**Worked example: band gap and formation energy of crystals that contain scandium**

In this exercise we look at 12 crystals that contain scandium. For each one, the band gap and formation energy were calculated with PBEsol, using the unnamed code.

| crystal | structure | band gap (eV) | formation energy (eV/atom) |
|---|---|---|---|
| Sr2ScTaO6 | C2/c | 3.4 | −3.293 |
| Ba2ScNbO6 | P4/mmm | 0.6 | −3.174 |
| Y2ScCu3O6 | C2/m | 2.5 | −2.402 |
| Sc2Zn2GaInO8 | Cm | 1.8 | −2.230 |
| Y2Sc5InN8 | P4/mmm | 0.2 | −1.657 |
| ScCd2SbO6 | Fm-3m | 0.0 | −1.630 |
| Sc4Au4Ge3Sn | P-43m | 0.3 | −0.761 |
| Sc2Ga5InN8 | P-42m | 2.0 | −0.727 |
| Sc3Al3Ga2Ni | P-62m | 0.0 | −0.714 |
| MgScAg2 | Heusler | 0.0 | −0.305 |
| YScIn4As5N | P3m1 | 0.0 | −0.289 |
| LiSc | P4mm | 0.0 | 0.123 |

Here the two properties run against each other: where the band gap is larger, the formation energy is usually lower. Compare Sc2Ga5InN8 and Y2Sc5InN8. Sc2Ga5InN8 has the larger band gap, 2.0 eV against 0.2 eV. But its formation energy, −0.727 eV/atom, is higher than the −1.657 eV/atom of Y2Sc5InN8.